The mean nearest-neighbour distance and maximum atomic spin moment of 9 films that contain cobalt are given below. These values come from calculations with PBE in Quantum ESPRESSO.

<table>
<tr><th>crystal</th><th>crystal structure</th><th>film</th><th>mean nearest-neighbour distance (Å)</th><th>max. spin moment of an atom (μB)</th></tr>
<tr><td>LaCoSi(100)</td><td>P4/nmm</td><td>10.1 Å</td><td>2.4775</td><td>0.00</td></tr>
<tr><td>CoNiCu3(001)</td><td>–</td><td>13 Å, Co at the surface</td><td>2.4748</td><td>1.85</td></tr>
<tr><td>CoRu3(10-10)</td><td>–</td><td>9 Å, Co at the surface</td><td>2.5800</td><td>1.71</td></tr>
<tr><td>Ti3CoO2(10-10)</td><td>–</td><td>10 Å, Co at the surface</td><td>2.0919</td><td>1.07</td></tr>
<tr><td>CoCu3Ag(010)</td><td>Imm2</td><td>7.3 Å</td><td>2.5371</td><td>1.91</td></tr>
<tr><td>FeCoPt(0001)</td><td>–</td><td>12 Å, Pt at the surface</td><td>2.4967</td><td>2.76</td></tr>
<tr><td>FeCoB2(010)</td><td>Pmc2_1</td><td>11.8 Å</td><td>1.9282</td><td>2.26</td></tr>
<tr><td>HfCoSi(110)</td><td>half-Heusler</td><td>8.2 Å</td><td>2.3783</td><td>0.00</td></tr>
<tr><td>CoNiPd(11-20)</td><td>P3m1</td><td>6.6 Å</td><td>2.4302</td><td>2.06</td></tr>
</table>

Does the mean nearest-neighbour distance follow the maximum atomic spin moment? For these crystals, no clear pattern emerges. Of all the crystals, CoRu3(10-10) has the largest mean nearest-neighbour distance, with 2.5800 Å. At the other end stands FeCoB2(010), with 1.9282 Å.